### Density of states near the Fermi level and mean nearest-neighbour distance of crystals of two elements

For this table I ran GPAW with rSCAN on 16 crystals of two elements and took their density of states near the Fermi level and mean nearest-neighbour distance from the output.

```
crystal               DOS within 0.2 eV of the Fermi level (states/eV per atom)  mean nearest-neighbour distance (Å)
LaBi (rock salt)                                                          0.087                               3.3344
YMg (CsCl type)                                                           1.135                               3.3009
TlSe (P6_3/mmc)                                                           0.501                               2.9129
In2Ag (antifluorite)                                                      0.348                               2.8613
PtBi (NiAs type)                                                          0.453                               2.8304
TiSb (NiAs type)                                                          0.844                               2.8004
In2Rh (antifluorite)                                                      0.495                               2.7378
TiOs (CsCl type)                                                          0.165                               2.6665
YZn5 (P6/mmm)                                                             0.283                               2.6377
AlAs (rock salt)                                                          0.351                               2.6291
Al2Au (antifluorite)                                                      0.291                               2.6056
NiPt (CsCl type)                                                          1.452                               2.5622
Zn2Pt (antifluorite)                                                      0.272                               2.5526
TiN (rock salt)                                                           0.409                               2.1167
HfC2 (P6/mmm)                                                             0.259                               2.0601
CrC (WC type)                                                             0.300                               2.0265
```

I can't find any clear relation between mean nearest-neighbour distance and density of states near the Fermi level in this table. Of all the crystals here, LaBi has the largest mean nearest-neighbour distance, 3.3344 Å, and CrC the smallest mean nearest-neighbour distance, 2.0265 Å. I find almost equal mean nearest-neighbour distances for Al2Au and NiPt, 2.6056 Å and 2.5622 Å, yet the density of states near the Fermi level is 0.291 states/eV per atom for one and 1.452 states/eV per atom for the other.